## Calculated ionisation energy, minimum direct gap and electron affinity: films that contain indium

Each row holds one of 13 films that contain indium. The columns give ionisation energy, minimum direct gap and electron affinity. The values come from calculations with r2SCAN+D3(BJ) in VASP. The crystal structures had been relaxed beforehand with PBE.

```
crystal,crystal structure,film,ionisation energy (eV),minimum direct gap (eV),electron affinity (eV)
GaInS3(010),Cm,7.6 Å,6.53,2.1,4.48
In2SeS2(100),C2,14.8 Å,6.20,0.9,5.34
AlIn2AsP2(11-20),P3m1,6.2 Å,5.53,1.1,4.62
In2PN(11-20),P3m1,7.8 Å,5.45,0.8,4.61
AlGaInAs3(11-20),P3m1,8.3 Å,5.35,1.5,3.87
AgInTe2(100),P-42_1m,11.0 Å,5.32,0.6,4.74
In2AsP(100),Pmn2_1,8.6 Å,5.31,1.3,4.00
InAs(110),–,"9 Å, As at the surface",5.16,1.1,4.09
AlInSbP(11-20),P3m1,8.5 Å,5.07,1.5,3.93
In3SbP2(100),I-4m2,4.4 Å,4.93,1.3,3.64
Ga3InN4(10-10),–,"11 Å, In at the surface",4.90,0.6,4.27
InSb(110),–,"9 Å, Sb at the surface",4.79,1.0,3.84
In2SbAs(110),–,"9 Å, Sb at the surface",4.71,0.9,3.85
```

The electron affinity ranges from 3.64 eV for In3SbP2(100) to 5.34 eV for In2SeS2(100). In most pairs of crystals, the one with the larger electron affinity also has the higher ionisation energy.

One exception is Ga3InN4(10-10). Its electron affinity of 4.27 eV exceeds the 3.87 eV of AlGaInAs3(11-20). Its ionisation energy, 4.90 eV, is nevertheless lower than the 5.35 eV of AlGaInAs3(11-20). Averaged over the 4 crystals that contain antimony, the electron affinity is 3.81 eV. Averaged over the others, it is 4.45 eV.